Calculated distance to the site's neighbours, change in volume per atom and substitution energy of copper-doped crystals that contain oxygen

This table holds calculated distance to the site's neighbours, change in volume per atom and substitution energy for 7 copper-doped crystals that contain oxygen. The method is PBEsol, the unnamed program.

| crystal | crystal structure | defect | mean distance to neighbours (Å) | change in volume (%) | substitution energy (eV) |
|---|---|---|---|---|---|
| CdO | rock salt | Cu-doped, cell of 32 atoms | 2.1990 | -1.026 | 1.77 |
| Mg3ZnO4 | Pm-3m | Cu-doped, cell of 32 atoms | 2.1332 | 0.087 | 5.11 |
| MgWO4 | P2/c | Cu-doped, cell of 24 atoms | 2.0751 | -0.576 | 5.40 |
| CoPtO2 | R-3m | Cu-doped, cell of 28 atoms | 1.9548 | -0.660 | 0.17 |
| ScZnAlO4 | R3m | Cu-doped, −3% biaxial strain in the (0001) plane, cell of 28 atoms | 1.9508 | 0.189 | 2.58 |
| AlAgO2 | P6_3/mmc | Cu-doped, cell of 32 atoms | 1.9365 | -1.215 | -0.19 |
| CoPdO2 | R-3m | Cu-doped, cell of 28 atoms | 1.9142 | -0.619 | 0.09 |

The substitution energy mostly rises with the change in volume per atom: a larger change in volume per atom tends to mean a higher substitution energy. Exceptions exist. For Cu-doped ScZnAlO4, the change in volume per atom is 0.189 % and the substitution energy 2.58 eV, for Cu-doped MgWO4 they are -0.576 % and 5.40 eV, so the change in volume per atom of Cu-doped ScZnAlO4 is larger while its substitution energy is lower. Cu-doped CoPdO2 is a further exception: its change in volume per atom is larger than that of Cu-doped CdO (-0.619 % against -1.026 %), yet its substitution energy is lower (0.09 eV against 1.77 eV). The substitution energy is highest for Cu-doped MgWO4 and lowest for Cu-doped AlAgO2, at 5.40 eV and -0.19 eV.

Defect energies are for neutral defects, with atoms exchanged with the pure elements.